Here the calculated electron affinity, minimum direct gap and ionisation energy are shown for 7 single layers. The values come from PBE+D3 calculations carried out in GPAW. Before these calculations, the structures had been relaxed with a different method, PBE+D3(BJ).

\begin{tabular}{lrrr}
\hline
crystal & electron affinity (eV) & minimum direct gap (eV) & ionisation energy (eV) \\
\hline
As2O3 & 1.46 & 4.347 & 5.7 \\
LiBiCl4 & 4.33 & 3.141 & 7.2 \\
MgZnH4O4 & 1.39 & 2.553 & 3.9 \\
AuBr & 2.96 & 2.158 & 5.1 \\
SiP & 3.62 & 2.030 & 5.6 \\
SnS2 & 5.18 & 1.843 & 6.8 \\
Bi2Se3 & 4.99 & 1.279 & 5.9 \\
\hline
\end{tabular}

The two ends of the minimum direct gap column are As2O3, whose value of 4.347 eV is the largest, and Bi2Se3, whose value of 1.279 eV is the smallest. As a general tendency, the electron affinity and the minimum direct gap move in opposite directions: crystals whose electron affinity is larger usually have a smaller minimum direct gap. This does not hold for LiBiCl4 and AuBr. Although LiBiCl4 has the larger electron affinity of the two (4.33 eV against 2.96 eV), its minimum direct gap is larger, at 3.141 eV against 2.158 eV.